**Point defects in crystals that contain carbon: maximum atomic spin moment, change in volume per atom and distance to the site's neighbours**

For this report I calculated the maximum atomic spin moment, change in volume per atom and distance to the site's neighbours of 9 point defects in crystals that contain carbon, using PBE in VASP, and the results are gathered in the table below.

| crystal | crystal structure | defect | max. spin moment of an atom (μB) | change in volume (%) | mean distance to neighbours (Å) |
|---|---|---|---|---|---|
| HfMoC | P3m1 | Mn-doped, cell of 27 atoms | 2.298 | -2.1 | 2.10 |
| VSiC2 | P3m1 | 25% P | 0.459 | 10.2 | 2.33 |
| TiWCN | P3m1 | 11.1% Zr | 0.583 | 1.4 | 2.27 |
| NaLi3C4 | Pmm2 | P-doped, cell of 32 atoms | 0.240 | 4.9 | 1.64 |
| V3C2F | P-4m2 | 8.33% Sn | 0.683 | 5.0 | 2.40 |
| TiSiC2 | P6_3mc | 25% Bi | 0.341 | 9.7 | 2.48 |
| NbWCN | P3m1 | 16.7% Ti | 0.366 | -0.6 | 2.24 |
| In2CS | R3m | Ge-doped, cell of 28 atoms | 0.187 | -0.7 | 1.93 |
| NiCO3 | R-3c | 8.33% N | 1.607 | -1.5 | 1.31 |

- Of the crystals in the table, TiSiC2 with 25% Bi has the largest distance to the site's neighbours (2.48 Å) and NiCO3 with 8.33% N has the smallest distance to the site's neighbours (1.31 Å).
- Crystals whose change in volume per atom is larger mostly turn out to have a larger distance to the site's neighbours as well.
- P-doped NaLi3C4 and Mn-doped HfMoC are a case where the tendency fails, since P-doped NaLi3C4 has the larger change in volume per atom (4.9 % compared with -2.1 %) but a distance to the site's neighbours that is smaller (1.64 Å compared with 2.10 Å).